### Calculated band gaps for crystals of space group I-4m2

We use VASP to calculate, with MS2, the band gaps of 8 crystals of space group I-4m2. The table collects the results. Before these calculations, we relax the crystal structures with PBEsol. The formula gives the mean atomic mass directly, independent of the calculations.

<table>
<tr><th>crystal</th><th>mean atomic mass (u)</th><th>band gap (eV)</th></tr>
<tr><td>KLiZnS2</td><td>35.1</td><td>3.100</td></tr>
<tr><td>Al5As4P</td><td>46.6</td><td>1.786</td></tr>
<tr><td>BaSrCu4O4</td><td>54.3</td><td>1.626</td></tr>
<tr><td>BaCaCu4O4</td><td>49.6</td><td>1.520</td></tr>
<tr><td>BaCu4PbO4</td><td>66.3</td><td>1.449</td></tr>
<tr><td>Mg4SbNCl2</td><td>38.0</td><td>0.894</td></tr>
<tr><td>AlIn2Sb3</td><td>103.7</td><td>0.612</td></tr>
<tr><td>FeNiB2</td><td>34.0</td><td>0.000</td></tr>
</table>

The band gap ranges from 0.000 eV for FeNiB2 to 3.100 eV for KLiZnS2. We see no clear link between the band gap and the mean atomic mass here.